## Crystals of three elements, calculated elastic constant C13 and bulk modulus

11 crystals of three elements. Columns: elastic constant C13 and bulk modulus. Values calculated with PET-OMat-S, run in UPET 0.3.1.

\begin{tabular}{lrrr}
\hline
crystal & structure & C13 (GPa) & bulk modulus (GPa) \\
\hline
LiGaSe2 & I-42d & 29 & 35.49 \\
In6Sb5As & P-4m2 & 32 & 40.01 \\
Sn2TeS & P4/mmm & 12 & 46.00 \\
In2AsP & P3m1 & 26 & 51.76 \\
PtRhPb4 & I422 & 55 & 75.30 \\
TaMnC & I-4m2 & 23 & 99.81 \\
HoRu2Sn2 & I4/mmm & 97 & 108.70 \\
HfTaFe4 & P6\_3mc & 69 & 109.72 \\
ZrPdSi2 & P4/mmm & 100 & 134.69 \\
TiCdN2 & R-3m & 99 & 183.70 \\
Ti2CrN3 & P-3m1 & 156 & 237.45 \\
\hline
\end{tabular}

Crystals with a higher elastic constant C13 mostly have a higher bulk modulus as well. In6Sb5As and TaMnC go against the trend. Elastic constant C13: 32 GPa and 23 GPa. Bulk modulus: 40.01 GPa and 99.81 GPa, so the bulk modulus of In6Sb5As is lower. Range of elastic constant C13: from 12 GPa for Sn2TeS to 156 GPa for Ti2CrN3.